# Calculated effective electron mass, volume per atom and band gap of crystals that contain barium

For 11 crystals that contain barium, the effective electron mass, volume per atom and band gap were calculated with revPBE, using SIESTA. The results are given in the following table. The mean atomic mass required no calculation of the crystal and was obtained from the formula alone.

| crystal | electron mass (mₑ) | volume per atom (Å³) | band gap (eV) | mean atomic mass (u) |
|---|---|---|---|---|
| BaCuOF (P4/nmm) | 0.455 | 16.340 | 0.4 | 58.97 |
| BaTi3Pb2O9 (P3m1) | 1.850 | 13.473 | 2.7 | 55.95 |
| BaSr2Ti3O9 (Cmmm) | 0.593 | 12.725 | 1.7 | 40.01 |
| Ba2HfTiO6 (P4/mmm) | 0.700 | 14.169 | 2.2 | 59.70 |
| Ba2ZrSnO6 (P4/mmm) | 0.280 | 15.305 | 1.4 | 58.06 |
| BaCaTi2O6 (Cmcm) | 0.611 | 12.557 | 1.8 | 36.91 |
| BaPdF4 (I4/mcm) | 1.985 | 18.701 | 1.1 | 53.29 |
| BaZrO3 (cubic perovskite) | 0.509 | 15.368 | 3.1 | 55.31 |
| BaSrZrTiO6 (Pmmm) | 0.634 | 13.966 | 2.2 | 46.00 |
| BaAg2SnS4 (I222) | 0.351 | 27.398 | 0.6 | 75.00 |
| Ba2ZrTiO6 (P4/mmm) | 0.635 | 14.298 | 2.1 | 50.97 |

The largest volume per atom in the table was found for BaAg2SnS4 (27.398 Å³), the smallest for BaCaTi2O6 (12.557 Å³). In most cases, a higher mean atomic mass was accompanied by a larger volume per atom. This did not hold for Ba2HfTiO6 and BaPdF4. The mean atomic mass of Ba2HfTiO6, 59.70 u, exceeded that of BaPdF4, 53.29 u, but the volume per atom of Ba2HfTiO6 was smaller, at 14.169 Å³ against 18.701 Å³. The tendency was also broken by BaTi3Pb2O9, whose mean atomic mass of 55.95 u was higher than the 50.97 u of Ba2ZrTiO6, even though its volume per atom was smaller, at 13.473 Å³ compared with 14.298 Å³ for Ba2ZrTiO6. The 6 crystals that contain titanium had a mean volume per atom of 13.531 Å³, against 18.622 Å³ for the others.